**Computed distance to the site's neighbours, change in volume per atom and substitution energy of germanium-doped crystals**

PET-OMat-S calculations in UPET supplied the distance to the site's neighbours, change in volume per atom and substitution energy of the 12 germanium-doped crystals in the following table.

| crystal | crystal structure | defect | mean distance to neighbours (Å) | change in volume (%) | substitution energy (eV) |
|---|---|---|---|---|---|
| In | fcc | Ge-doped, cell of 27 atoms | 3.2950 | -0.823 | 0.3 |
| Ta2AlC | P6_3/mmc | Ge-doped, cell of 32 atoms | 2.9769 | -0.222 | 0.2 |
| Mg4InSb | R-3m | Ge-doped, cell of 24 atoms | 2.8638 | -2.596 | 0.1 |
| AlIn5As2P4 | Cm | Ge-doped, cell of 36 atoms | 2.5774 | 0.897 | 1.3 |
| RuSbAs | Pmn2_1 | Ge-doped, −1% biaxial strain in the (010) plane, cell of 24 atoms | 2.5609 | 0.227 | 0.6 |
| BaSi2 | P4_332 | Ge-doped, cell of 48 atoms | 2.5401 | 0.348 | -0.2 |
| Al4GaSbAs4 | R3m | Ge-doped, cell of 30 atoms | 2.4530 | 0.030 | 1.4 |
| Al4As3P | Pmm2 | Ge-doped, cell of 32 atoms | 2.4508 | 0.558 | 1.7 |
| Al3As2P | Imm2 | Ge-doped, cell of 30 atoms | 2.4469 | 1.413 | 2.0 |
| GaAlN2 | P-4m2 | Ge-doped, cell of 32 atoms | 2.2901 | 5.556 | 6.3 |
| SnF2 | P4_12_12 | Ge-doped, cell of 24 atoms | 2.0815 | -1.154 | 0.5 |
| GaInO3 | R3c | Ge-doped, cell of 40 atoms | 1.9767 | 0.501 | 1.2 |

Sorting the table by substitution energy shows the change in volume per atom increasing for the most part. The tendency fails for Ge-doped SnF2 relative to Ge-doped BaSi2: the substitution energy is higher for Ge-doped SnF2 (0.5 eV, as against -0.2 eV), whereas the change in volume per atom is smaller (-1.154 %, as against 0.348 %). The change in volume per atom ranges from -2.596 % for Ge-doped Mg4InSb to 5.556 % for Ge-doped GaAlN2. All defects are taken as neutral, with energies given for exchange of atoms with the pure elements.